## Point defects in crystals that contain arsenic: maximum gap near the Fermi level and change in volume per atom

The maximum gap near the Fermi level and change in volume per atom of 8 point defects in crystals that contain arsenic are shown below. They were computed with VASP at the r2SCAN level.

| crystal | crystal structure | defect | max. gap near the Fermi level (eV) | change in volume (%) |
|---|---|---|---|---|
| MgZnSi2As4 | I-4 | 12.5% Ga | 1.6 | 0.68 |
| AlGaAsP | Pmm2 | 12.5% Zn | 1.5 | -0.24 |
| AlGa2As3 | Cmc2_1 | Te-doped, cell of 24 atoms | 1.2 | 3.14 |
| BeSnAs2 | I-42d | 10% In | 1.0 | -0.17 |
| AlGaInAs3 | P3m1 | Mg-doped, cell of 24 atoms | 0.8 | -0.91 |
| Al2In3As4P | R3m | Se-doped, cell of 30 atoms | 0.6 | 0.68 |
| InAs | zinc blende | Hf-doped, cell of 54 atoms | 0.2 | 0.59 |
| AlBAs2 | Cm | Ge-doped, cell of 32 atoms | 0.2 | 3.10 |

With a change in volume per atom of 3.14 %, Te-doped AlGa2As3 is close to Ge-doped AlBAs2 at 3.10 %. Yet the maximum gap near the Fermi level of Te-doped AlGa2As3 is 1.2 eV, against 0.2 eV for Ge-doped AlBAs2. In this table, the change in volume per atom and the maximum gap near the Fermi level show no clear relation. The 3 crystals that contain indium have a mean maximum gap near the Fermi level of 0.5 eV. The others have a mean of 1.1 eV.